The band gap, density and volume per atom of crystals of space group Pm that contain selenium, as calculated

For 10 crystals of space group Pm that contain selenium, I calculated the band gap, density and volume per atom with PBE in VASP, and the results are in the table below.

```
crystal        band gap (eV)  density (g/cm³)  volume per atom (Å³)
Hg4Te2SeS                0.0            7.388                  32.8
Pd2Te2SeS                0.0            7.321                  21.9
Ga3In3TeSe5              0.0            6.014                  24.8
Sc2BiSbTe4Se2            0.4            5.562                  32.5
Ge3SnTe2SeS              0.6            5.470                  26.7
ZnCdSeS                  0.8            4.848                  24.7
TaSbSe5                  0.0            4.150                  39.9
Mg2Zn2SeS3               2.0            3.272                  22.5
Mg8Te3Se2S3              1.7            3.092                  27.9
Mg4TeSeS2                1.9            2.882                  26.5
```

- Of all the crystals here, Hg4Te2SeS has the highest density (7.388 g/cm³) and Mg4TeSeS2 the lowest (2.882 g/cm³).
- Crystals with a higher density mostly have a smaller band gap, though not in every case.
- Sc2BiSbTe4Se2 doesn't follow this. Its density is higher than that of TaSbSe5 (5.562 g/cm³ against 4.150 g/cm³), yet its band gap, 0.4 eV, is larger than the 0.0 eV of TaSbSe5.
- Averaged over the 3 crystals that contain magnesium, the density comes to 3.082 g/cm³. For the rest it is 5.822 g/cm³.

The band gaps here come from PBE, which usually gives smaller values than measurements do. Keep in mind that some of these crystals exist only on paper, and the calculations say nothing about whether each one can be made.